For 7 crystals of space group Immm we give the mean nearest-neighbour distance, density, formation energy and lattice parameter b. All values were computed with SOGGA using VASP.

\begin{tabular}{lrrrr}
\hline
crystal & mean nearest-neighbour distance (Å) & density (g/cm³) & formation energy (eV/atom) & b (Å) \\
\hline
HfSi3O8 & 1.81 & 6.01 & -2.838 & 6.03 \\
WSi3O8 & 1.80 & 6.28 & -2.382 & 5.97 \\
Hf3SiO8 & 1.91 & 8.60 & -3.269 & 6.55 \\
W3SiO8 & 1.86 & 9.69 & -2.054 & 6.29 \\
Hf3AlN2 & 2.23 & 11.36 & -0.970 & 5.18 \\
Hf3GaN2 & 2.24 & 12.65 & -1.156 & 5.00 \\
Hf3BN2 & 2.28 & 13.26 & -1.581 & 4.56 \\
\hline
\end{tabular}

On the whole, the mean nearest-neighbour distance is larger where the density is higher. The tendency does not hold for WSi3O8 and HfSi3O8. Although WSi3O8 has the higher density of the two (6.28 g/cm³, 6.01 g/cm³), its mean nearest-neighbour distance of 1.80 Å is smaller than the 1.81 Å of HfSi3O8. The series Hf3BN2 2.28 Å, Hf3AlN2 2.23 Å, Hf3GaN2 2.24 Å varies one element down a group, yet the mean nearest-neighbour distance shows no steady trend.